Substitution energy, distance to the site's neighbours and change in volume per atom, calculated with PET-OMat-S in UPET 0.3.1, for 13 point defects in crystals that contain indium. Values are below.

```
crystal     crystal structure                      defect  substitution energy (eV)  mean distance to neighbours (Å)  change in volume (%)
InGaZnO4                  R3m  Nb-doped, cell of 28 atoms                     0.564                            1.981                  5.00
Sc2AlInO6                  R3  Si-doped, cell of 40 atoms                     1.487                            1.854                 −0.82
ScInTe2                   R3m  Sb-doped, cell of 28 atoms                     1.265                            2.969                 −0.71
GaIn2Sb3                 P3m1  Si-doped, cell of 24 atoms                     0.922                            2.667                 −1.73
InNi6As                P4/mmm  Al-doped, cell of 32 atoms                    −1.442                            2.552                 −1.78
Sc4InN5                  C2/m  Se-doped, cell of 30 atoms                     2.557                            2.547                  5.06
Al2In3AsP4                 Cm  Pb-doped, cell of 30 atoms                     1.276                            2.692                  1.02
Al4InSb5                  R3m  Ti-doped, cell of 30 atoms                     0.957                            2.731                  0.55
GaIn4As5                  R3m   P-doped, cell of 40 atoms                     0.130                            2.552                 −0.55
In3TlN4                  P3m1  Hg-doped, cell of 32 atoms                     3.022                            2.313                  0.66
Ga2InN3                Cmc2_1  Mg-doped, cell of 24 atoms                    −0.733                            2.103                 −1.24
LaInPd2              P6_3/mmc  Lu-doped, cell of 32 atoms                     0.074                            3.028                 −1.32
GaIn3P4                    Cm  Ti-doped, cell of 32 atoms                    −0.377                            2.421                 −1.02
```

Change in volume per atom and substitution energy tend to rise together here. There are exceptions. Not all pairs follow. For Nb-doped InGaZnO4, change in volume per atom is 5.00 % and substitution energy is 0.564 eV. For Si-doped Sc2AlInO6, change in volume per atom is −0.82 % and substitution energy is 1.487 eV. So the larger change in volume per atom comes with the lower substitution energy here. 3 crystals contain scandium. Their mean substitution energy is 1.770 eV. The others average 0.439 eV.